### A survey of crystals of space group P3m1: computed density, elastic constant C13 and elastic constant C11

For 10 crystals of space group P3m1, the density, elastic constant C13 and elastic constant C11 listed in the table are results of calculations carried out with UPET at the PET-OMat-S level.

| crystal | density (g/cm³) | C13 (GPa) | C11 (GPa) |
|---|---|---|---|
| Ta3NbC2 | 13.01 | 136.82 | 412.87 |
| Ta3NbCo8 | 12.12 | 129.43 | 372.63 |
| Co2RuMo3Si3 | 7.24 | 145.11 | 261.19 |
| Zn3Cd2CuO6 | 5.85 | 90.13 | 144.06 |
| AgPd2Sn2 | 9.20 | 70.18 | 135.28 |
| MgCuO2 | 4.42 | 97.45 | 127.16 |
| Si3Sn | 3.52 | 32.57 | 123.12 |
| Al3Sb2P | 3.66 | 28.88 | 96.84 |
| Ga2In2BiAs3 | 5.74 | 30.84 | 61.05 |
| Hg4TeSeS2 | 7.34 | 29.23 | 59.16 |

On the whole, the elastic constant C11 and the elastic constant C13 rise together: where the elastic constant C11 is higher, the elastic constant C13 is usually higher too. One departure from the trend concerns Ta3NbC2 and Co2RuMo3Si3. Although the elastic constant C11 of Ta3NbC2 is higher, at 412.87 GPa compared with 261.19 GPa, its elastic constant C13 is lower, 136.82 GPa against 145.11 GPa. The highest elastic constant C13 in the set belongs to Co2RuMo3Si3 (145.11 GPa), and the lowest to Al3Sb2P (28.88 GPa).